For 9 point defects in crystals that contain barium, the distance to the site's neighbours, maximum gap near the Fermi level, change in volume per atom and substitution energy were calculated with r2SCAN+rVV10. The calculations were run in the unnamed code, and the results are collected in the table below.

```
crystal    crystal structure                      defect  mean distance to neighbours (Å)  max. gap near the Fermi level (eV)  change in volume (%)  substitution energy (eV)
Ba2CaWO6                I4/m   K-doped, cell of 30 atoms                             3.01                               3.285                  0.18                       4.8
BaCaTi2O6               Amm2  Cs-doped, cell of 40 atoms                             2.92                               2.557                  0.81                       5.9
Ba3MoO6                 C2/m  Sr-doped, cell of 40 atoms                             2.46                               2.390                 -1.67                      -0.8
BaSrTi2O6               P4mm  Pb-doped, cell of 40 atoms                             2.79                               2.248                  0.52                       4.7
BaLiP                  P-62m  Ge-doped, cell of 27 atoms                             3.05                               1.148                  1.08                       2.1
BaCd2P2                P-3m1   S-doped, cell of 30 atoms                             2.80                               0.963                  0.45                      -0.5
BaSi2                   Pnma  Zn-doped, cell of 48 atoms                             2.71                               0.761                 -0.04                       1.3
BaBiO3                   R-3  Sn-doped, cell of 30 atoms                             2.07                               0.631                 -2.30                      -2.1
Ba3P4                   Fdd2   Y-doped, cell of 28 atoms                             3.07                               0.631                 -3.23                       0.6
```

The change in volume per atom ranges from -3.23 % for Y-doped Ba3P4 to 1.08 % for Ge-doped BaLiP. Where the change in volume per atom is larger, the substitution energy is mostly higher too. The tendency does not hold for Sr-doped Ba3MoO6 and Y-doped Ba3P4. Of the two, Sr-doped Ba3MoO6 has the larger change in volume per atom, at -1.67 % compared with -3.23 %. Its substitution energy, however, is lower: -0.8 eV compared with 0.6 eV.

All defects are taken as neutral. The energies are given for atoms exchanged with the pure elements.